Overview of effective hole mass and band gap for crystals of space group Pm

This page gives calculated effective hole mass and band gap for 6 crystals of space group Pm. The calculations were done in SIESTA 5.4.2 at the PBEsol+D3(BJ) level. Before these calculations, all structures were relaxed with r2SCAN. The mean atomic mass in the table comes straight from the formula, not from the calculations.

| crystal | hole mass (mₑ) | band gap (eV) | mean atomic mass (u) |
|---|---|---|---|
| Al2Ga4As3P3 | 0.188 | 1.204 | 54.2 |
| AlIn3N4 | 0.198 | 0.462 | 53.4 |
| AlGa7C6 | 0.414 | 0.352 | 41.9 |
| Al3Ga5C6 | 0.468 | 0.564 | 35.8 |
| Al3Ga3In2N8 | 0.593 | 1.154 | 39.5 |
| Al3GaC3 | 0.648 | 1.097 | 26.7 |

We see no clear connection between the band gap and the mean atomic mass here. In terms of band gap, AlGa7C6 sits at the low end with 0.352 eV and Al2Ga4As3P3 at the high end with 1.204 eV.